## Band gaps in a set of crystals of space group Immm that contain oxygen

For this report, the band gaps of 10 crystals of space group Immm that contain oxygen were calculated with LDA using FLEUR, and the results are collected in the following table. The geometries were not relaxed as part of these calculations, but had been relaxed beforehand with PBEsol. The column for mean atomic mass follows from the formula alone and is therefore not a calculated result.

| crystal | band gap (eV) | mean atomic mass (u) |
|---|---|---|
| SrMg2O3 | 3.29 | 30.70 |
| Hf2GeO6 | 0.68 | 58.40 |
| Hf2TiSnO8 | 1.81 | 54.30 |
| HfTi3O8 | 1.95 | 37.51 |
| Zr2HfO6 | 3.33 | 50.77 |
| Hf3TiO8 | 2.57 | 59.28 |
| BaMg2O3 | 3.13 | 38.99 |
| SiGe3O8 | 2.22 | 31.16 |
| Ge3SnO8 | 1.14 | 38.72 |
| ZrHf2O6 | 3.44 | 60.47 |

The band gap does not follow the mean atomic mass in any obvious pattern across this set of crystals. BaMg2O3 and Ge3SnO8 have nearly the same mean atomic mass (38.99 u and 38.72 u), but their band gap differs clearly, being 3.13 eV for BaMg2O3 and 1.14 eV for Ge3SnO8. Taking only the 3 crystals that contain germanium, the mean band gap is 1.35 eV, while for the remaining crystals it is 2.79 eV. Of all the crystals in the table, ZrHf2O6 has the largest band gap at 3.44 eV, while Hf2GeO6 has the smallest band gap at 0.68 eV.